Worked example: the ionisation energy and electron affinity of sheets that contain tungsten

The table below lists the ionisation energy and electron affinity of 8 sheets that contain tungsten. All values were calculated with PBEsol in SIESTA 5.4.2.

| crystal | ionisation energy (eV) | electron affinity (eV) |
|---|---|---|
| WMo2Te2S4 | 5.09 | 3.651 |
| WMoTe4 | 4.82 | 3.693 |
| WS2 | 5.76 | 3.797 |
| WMo2Se2S4 | 5.60 | 3.851 |
| WSeS | 5.57 | 3.881 |
| W3MoS8 | 5.82 | 3.945 |
| WMo3S8 | 5.91 | 4.113 |
| WGeTe3 | 4.33 | 4.233 |

Knowing the electron affinity of a crystal in this table does not allow a reliable guess at its ionisation energy. The ionisation energy ranges from 4.33 eV for WGeTe3 to 5.91 eV for WMo3S8.